The table below contains 9 crystals that contain strontium. For each of them it gives the effective electron mass and band gap, which were calculated with LDA using GPAW. The geometries were not relaxed with the method used for the values here, but with PBEsol.

| crystal | structure | electron mass (mₑ) | band gap (eV) |
|---|---|---|---|
| SrCaSn2O6 | Fm-3m | 0.208 | 1.4 |
| Sr2TiPbO6 | P4mm | 0.326 | 0.8 |
| BaSrCd2As4O14 | P1 | 0.363 | 2.4 |
| BaSrHf2O6 | R3m | 0.462 | 3.5 |
| SrZnF4 | P4/mmm | 0.470 | 3.8 |
| SrCdS2O8 | Amm2 | 0.527 | 2.9 |
| Sr2LaNbO6 | Pmm2 | 0.541 | 2.3 |
| Sr2HfTiO6 | P4/mmm | 0.605 | 2.4 |
| BaSrMn2F12 | R-3m | 4.260 | 2.0 |

There is no clear connection between the band gap and the effective electron mass among these crystals. Of all crystals in the table, SrZnF4 has the largest band gap (3.8 eV) and Sr2TiPbO6 the smallest (0.8 eV).